### The volume per atom and density of crystals of space group I-4m2

For this report I calculated the volume per atom and density of 10 crystals of space group I-4m2 with PBE+D3(BJ), using VASP, and the results are collected in the table. The mean atomic mass follows from the formula of each crystal and was not obtained from the calculations.

```
crystal      mean atomic mass (u)  volume per atom (Å³)  density (g/cm³)
Cd2HgI3Br3                  116.2                 33.38            5.780
In3Sb2P                     103.2                 31.74            5.398
GaIn2SbAs2                   95.2                 28.61            5.522
In3SbP2                      88.0                 28.57            5.117
GaIn2As2P                    80.0                 25.62            5.187
InP                          72.9                 25.60            4.728
Al3SbAs2                     58.8                 24.79            3.936
AlPd3Bi2Br2                 115.5                 22.85            8.395
Al2GaAs3                     58.1                 22.83            4.224
GaIn2As2N                    77.2                 21.92            5.850
```

Crystals with a higher mean atomic mass mostly have a higher density as well, though this is a tendency and not a strict rule. I noticed at least one case that does not fit. With 103.2 u, the mean atomic mass of In3Sb2P is higher than the 77.2 u of GaIn2As2N, but the density of In3Sb2P is lower, at 5.398 g/cm³ against 5.850 g/cm³. At first it seemed odd to me that In3Sb2P is less dense than GaIn2As2N while having heavier atoms. The explanation is that the volume per atom is 31.74 Å³ in In3Sb2P against 21.92 Å³ in GaIn2As2N, and density is mean atomic mass divided by volume per atom.